Each of the 17 crystals that contain barium below appears with its formation energy and volume per atom. The values come from calculations with PBE in VASP 6.6.1.

| crystal | structure | formation energy (eV/atom) | volume per atom (Å³) |
|---|---|---|---|
| BaSrRu2O6 | P4/mmm | −1.76 | 12.89 |
| BaSrTi2O6 | Pm | −3.13 | 12.92 |
| BaSr3Sc2Nb2O12 | P4mm | −3.08 | 13.83 |
| BaSr2Sn3O9 | P4/mmm | −2.17 | 14.16 |
| Ba2TaSbO6 | P4/mmm | −2.45 | 15.55 |
| Ba2Ge2SO5 | Pmm2 | −1.74 | 16.13 |
| BaCo2CO | Fmmm | −0.48 | 17.33 |
| BaPbSO5 | Cm | −1.92 | 17.66 |
| BaSc2B2O7 | R32 | −2.99 | 18.08 |
| Ba2Sb2O5 | P2_1/c | −2.07 | 18.49 |
| KBa2Fe6As6 | C2/m | −0.48 | 20.32 |
| BaCu2As2 | I4/mmm | −0.53 | 21.02 |
| BaSrCuTeO2 | P4mm | −1.71 | 21.44 |
| Ba3Ni4Sn8 | C2/m | −0.42 | 25.05 |
| Ba3V3Tl2 | P6_3/mmc | 0.36 | 32.00 |
| Ba3Sr3Sn2S2 | P-4m2 | −1.02 | 40.21 |
| Ba8Pb2AsP | Amm2 | −0.58 | 42.66 |

The formation energy and the volume per atom mostly rise together in this table. Compare BaSrRu2O6 with BaSc2B2O7: the formation energy of BaSrRu2O6, −1.76 eV/atom, exceeds that of BaSc2B2O7, −2.99 eV/atom, yet the volume per atom of BaSrRu2O6, 12.89 Å³, is smaller than the 18.08 Å³ of BaSc2B2O7. At the top of the range in formation energy stands Ba3V3Tl2 with 0.36 eV/atom. At the bottom stands BaSrTi2O6 with −3.13 eV/atom.